## The volume per atom and band gap of elemental crystals

The table below gives the volume per atom and band gap of 8 elemental crystals, calculated with HSE06+D3 in VASP 6.6.1.

```
crystal	volume per atom (Å³)	band gap (eV)
Ar (fcc)	43.6	10.18
N (Pa-3)	21.3	9.57
N (P-1)	21.0	9.09
Kr (hcp)	55.6	8.65
O (P4_2/mnm)	19.1	4.07
S (P3_221)	26.8	3.45
S (R-3)	26.0	3.43
Se (R-3)	29.6	2.42
```

Of all the crystals listed, Ar has the largest band gap (10.18 eV) and Se the smallest (2.42 eV). In this table there is no clear relation between band gap and volume per atom.